Calculated longitudinal speed of sound, mean nearest-neighbour distance and basal-plane phonon-limited resistivity at 300 K of crystals of space group R3m that contain nitrogen

We calculated the longitudinal speed of sound, mean nearest-neighbour distance and basal-plane phonon-limited resistivity at 300 K of 6 crystals of space group R3m that contain nitrogen with PBEsol. The calculations were run in the unnamed code. The results are in the table.

| crystal | longitudinal speed of sound (km/s) | mean nearest-neighbour distance (Å) | basal-plane phonon-limited resistivity at 300 K (μΩ cm) |
|---|---|---|---|
| Nb3CN | 7.242 | 2.169 | 40 |
| TaMoN | 5.660 | 2.134 | 33 |
| VWN | 6.015 | 2.049 | 27 |
| HfTiN2 | 6.309 | 2.012 | 22 |
| Ti2GaN | 7.455 | 2.235 | 18 |
| Ti2SiN | 8.702 | 2.207 | 8 |

Crystals with a higher basal-plane phonon-limited resistivity at 300 K mostly have a lower longitudinal speed of sound. This is a trend, not a strict rule. Nb3CN and VWN go against this trend. The basal-plane phonon-limited resistivity at 300 K of Nb3CN is higher (40 μΩ cm against 27 μΩ cm). But its longitudinal speed of sound is higher (7.242 km/s against 6.015 km/s).

Of all the crystals, Nb3CN has the highest basal-plane phonon-limited resistivity at 300 K (40 μΩ cm). Ti2SiN has the lowest basal-plane phonon-limited resistivity at 300 K (8 μΩ cm). The 3 crystals that contain titanium have a mean basal-plane phonon-limited resistivity at 300 K of 16 μΩ cm. For the rest, the mean is 33 μΩ cm.